Band gap, ionisation energy and electron affinity of selected films with (11-20) faces

The table lists the band gap, ionisation energy and electron affinity of 14 films with (11-20) faces, calculated at the LDA level with VASP 6.6.1.

```
crystal           crystal structure             film  band gap (eV)  ionisation energy (eV)  electron affinity (eV)
SiGe2Sn(11-20)                 P3m1  6.1 Å, H-capped            1.8                     5.1                    3.38
HfSiC2(11-20)                  P3m1            5.0 Å            0.4                     3.9                    3.50
Mg2SeS(11-20)                   R3m           14.2 Å            2.8                     6.4                    3.59
GaAlN2(11-20)                  P3m1            6.2 Å            2.3                     6.1                    3.79
InAlSb2(11-20)                  R3m            4.4 Å            1.2                     5.2                    3.96
GeSn(11-20)                    R-3m  6.4 Å, H-capped            0.8                     4.8                    3.99
Mg2ZnCdO4(11-20)               P3m1            4.9 Å            1.8                     5.9                    4.08
AlGaPN(11-20)                  P3m1            5.2 Å            1.4                     5.5                    4.09
ZnCdSe2(11-20)                 P3m1            6.1 Å            1.9                     6.0                    4.13
CdHgSeS(11-20)                  R3m            4.2 Å            1.5                     5.7                    4.28
MgZn3O4(11-20)                 P3m1            6.4 Å            1.8                     6.1                    4.33
InCuPI(11-20)                   R3m            6.2 Å            0.7                     5.2                    4.51
InBAs2(11-20)                   R3m            7.5 Å            0.4                     5.0                    4.57
InBP2(11-20)                    R3m            7.2 Å            0.5                     5.2                    4.69
```

Crystals that contain magnesium, 3 in number, show a mean band gap of 2.1 eV, whereas the others show a mean of 1.2 eV. Crystals with a larger band gap tend to have a higher ionisation energy. This tendency is not without exceptions. Although SiGe2Sn(11-20) has the larger band gap (1.8 eV against 1.4 eV for AlGaPN(11-20)), its ionisation energy of 5.1 eV is lower than that of AlGaPN(11-20), 5.5 eV.